# Table of films that contain oxygen with electron affinity, ionisation energy and minimum direct gap

The table lists the electron affinity, ionisation energy and minimum direct gap of 11 films that contain oxygen. All values were calculated with PBE0 in the unnamed code. Structure relaxation was done separately, with PBEsol.

| crystal | crystal structure | film | electron affinity (eV) | ionisation energy (eV) | minimum direct gap (eV) |
|---|---|---|---|---|---|
| Bi2SeO2(100) | I4/mmm | 3.9 Å | 2.8 | 5.778 | 2.983 |
| Ti2GeSnO8(010) | Immm | 9.8 Å | 5.6 | 9.005 | 3.405 |
| ScTaO4(100) | Cmmm | 13.3 Å | 5.1 | 8.166 | 3.657 |
| MgGaInO4(11-20) | R3m | 8.4 Å | 3.2 | 7.323 | 4.096 |
| Al2Ga2SiO8(001) | C2/m | 22.4 Å | 3.9 | 8.072 | 4.220 |
| TiGeO4(010) | Cmmm | 6.4 Å | 5.3 | 9.501 | 4.234 |
| KLaTi2O6(100) | I-42m | 10.9 Å | 2.9 | 7.564 | 4.721 |
| TiO2(100) | Pbcn | 4.5 Å | 3.9 | 9.420 | 5.541 |
| SiGeO4(110) | I4_1md | 6.5 Å | 4.5 | 10.144 | 5.607 |
| LaAlO3(11-20) | R-3c | 10.7 Å | 1.7 | 7.617 | 5.958 |
| Si2N2O(110) | Cmc2_1 | 14.1 Å | 2.0 | 8.031 | 6.181 |

No crystal in the table has an ionisation energy above that of SiGeO4(110), which is 10.144 eV. No crystal has one below that of Bi2SeO2(100), which is 5.778 eV. Crystals with a larger electron affinity mostly have a higher ionisation energy as well. Not every pair follows the trend. For Ti2GeSnO8(010), the electron affinity is 5.6 eV and the ionisation energy is 9.005 eV. For SiGeO4(110), they are 4.5 eV and 10.144 eV. So Ti2GeSnO8(010) has the larger electron affinity but the lower ionisation energy. 3 crystals in the table contain germanium. Their mean ionisation energy is 9.550 eV. The mean for the others is 7.746 eV.